On the volume per atom and minimum optical phonon frequency of crystals of space group I4_1/amd

Calculations with PET-OMAD-S in UPET gave the volume per atom and minimum optical phonon frequency listed here for 15 crystals of space group I4_1/amd.

| crystal | volume per atom (Å³) | min. optical phonon at Γ (cm⁻¹) |
|---|---|---|
| TiAl | 16.03 | 175 |
| TaAlO4 | 10.60 | 135 |
| TiO2 | 11.29 | 125 |
| ZrO2 | 14.16 | 120 |
| TaGaO4 | 11.02 | 113 |
| Al2Mo | 14.84 | 105 |
| LuPO4 | 11.71 | 95 |
| InPO4 | 11.08 | 95 |
| BiPO4 | 13.07 | 82 |
| Ge | 18.32 | 76 |
| LaPO4 | 13.89 | 70 |
| Sn | 26.78 | 41 |
| ZrNbN2 | 11.12 | −145 |
| HfNbN2 | 10.92 | −165 |
| NbSiN2 | 9.53 | −419 |

No clear relation between volume per atom and minimum optical phonon frequency showed up in this table. Taken as a group, the 3 crystals that contain niobium averaged 10.52 Å³ in volume per atom, the remaining ones 14.40 Å³. Any negative value in the table of phonon frequencies represented an imaginary frequency and showed that the structure was unstable in this form.